## Maximum gap near the Fermi level and distance to the site's neighbours for a set of point defects in crystals that contain oxygen

We consider here 12 point defects in crystals that contain oxygen, whose maximum gap near the Fermi level and distance to the site's neighbours were computed with PBEsol in the unnamed code and are listed in the table that follows.

| crystal | crystal structure | defect | max. gap near the Fermi level (eV) | mean distance to neighbours (Å) |
|---|---|---|---|---|
| SrO2 | Cmcm | 25% Ba | 2.54 | 2.63 |
| Ca3SiO | Imma | 12.5% S | 0.20 | 2.56 |
| In2O3 | Ia-3 | F-doped, cell of 40 atoms | 0.87 | 2.34 |
| SnO2 | Pbcn | 12.5% F | 0.36 | 2.25 |
| ZrO2 | P2_1/c | 25% Lu | 3.61 | 2.23 |
| Ba2ZrHfO6 | P4/mmm | 4.17% F | 3.36 | 2.21 |
| Sc6TeO12 | R-3 | In-doped, cell of 38 atoms | 3.35 | 2.18 |
| CaTiGeO5 | C2/c | S-doped, cell of 32 atoms | 2.51 | 2.11 |
| AlAgO2 | P6_3/mmc | 5.56% As | 0.93 | 2.09 |
| ZnO | wurtzite | P-doped, cell of 48 atoms | 0.78 | 2.00 |
| CaTa4O11 | P6_322 | Nb-doped, cell of 32 atoms | 3.41 | 1.99 |
| Bi2SeO2 | I4/mmm | Al-doped, cell of 25 atoms | 0.65 | 1.83 |

Within this table, the distance to the site's neighbours and the maximum gap near the Fermi level show no clear relation to one another.